# Crystals of three elements: formation energy and Young's modulus

For 12 crystals of three elements, we calculated the formation energy and Young's modulus with rVV10, using the unnamed code. The results are collected in the table that follows. One column is different in kind: the mean atomic mass is simply worked out from the formula of each crystal.

```
crystal   structure  formation energy (eV/atom)  Young's modulus (GPa)  mean atomic mass (u)
CaHfBr6        Pmma                      −1.793                     30                  87.2
NbMoS4           Cm                      −1.064                     80                  52.8
TiMo3S8       P-6m2                      −1.040                     77                  49.3
NbFeS4        P-6m2                      −0.754                     52                  46.2
PdSiS3         C2/m                      −0.625                     33                  46.1
GaInSe2         R3m                      −0.496                     41                  85.6
Ga4TeSe3         Pm                      −0.487                     40                  80.4
Ge2SeS           P1                      −0.343                     41                  64.1
Mo3Te5Se         R3                      −0.163                     55                 111.6
W4Te7Se        P3m1                      −0.021                     72                 142.3
Ga4BiSb3       I4mm                       0.033                     24                 106.6
AsP3Te6          Pm                       0.127                     40                  93.3
```

There is no evident pattern connecting the formation energy with the Young's modulus among these crystals. Of all the crystals in the table, NbMoS4 has the highest Young's modulus, at 80 GPa, and Ga4BiSb3 has the lowest, at 24 GPa.